**Table of effective electron mass, minimum optical phonon frequency, maximum zone-centre phonon frequency without LO shift and minimum direct gap for crystals that contain germanium**

This table lists the effective electron mass, minimum optical phonon frequency, maximum zone-centre phonon frequency without LO shift and minimum direct gap of 13 crystals that contain germanium, calculated with GFN1-xTB in tblite.

| crystal | electron mass (mₑ) | min. optical phonon at Γ (cm⁻¹) | max. phonon at Γ, no LO shift (cm⁻¹) | minimum direct gap (eV) |
|---|---|---|---|---|
| ZrSi4GeN8 (I-4) | 4.13 | 82.4 | 848.10 | 2.094 |
| Si5GeN8 (Pm) | 0.89 | 123.8 | 857.77 | 4.119 |
| Si4GePbN8 (I-4) | 0.85 | 112.5 | 870.31 | 2.441 |
| Si4GePbN8 (R3m) | 0.52 | 128.9 | 711.23 | 2.056 |
| Si4GeC5 (I-4m2) | 0.42 | 162.3 | 753.55 | 2.292 |
| HfSi4GeN8 (F-43m) | 0.41 | 133.9 | 868.38 | 1.798 |
| Ge5PbC6 (P3m1) | 0.39 | 51.5 | 768.37 | 1.846 |
| Si7Ge3 (R3m) | 0.37 | 49.7 | 438.33 | 0.893 |
| GeC (P3m1) | 0.35 | 87.4 | 679.14 | 3.017 |
| GeC (P6_3mc) | 0.35 | 100.2 | 685.00 | 3.018 |
| Si5Ge6Sn (Pm) | 0.34 | 37.3 | 344.09 | 0.379 |
| Si6Ge7Sn (R3) | 0.33 | 67.0 | 339.90 | 0.959 |
| Si3Ge (P3m1) | 0.30 | 77.0 | 444.51 | 0.731 |

Crystals with a higher maximum zone-centre phonon frequency without LO shift tend to have a larger effective electron mass as well. Compare Si4GePbN8 (I-4) with ZrSi4GeN8. Although the maximum zone-centre phonon frequency without LO shift of Si4GePbN8 (I-4) is higher (870.31 cm⁻¹ against 848.10 cm⁻¹), its effective electron mass is smaller, at 0.85 mₑ against 4.13 mₑ. The mean effective electron mass is 1.36 mₑ across the 5 crystals that contain nitrogen, compared with 0.36 mₑ across the others.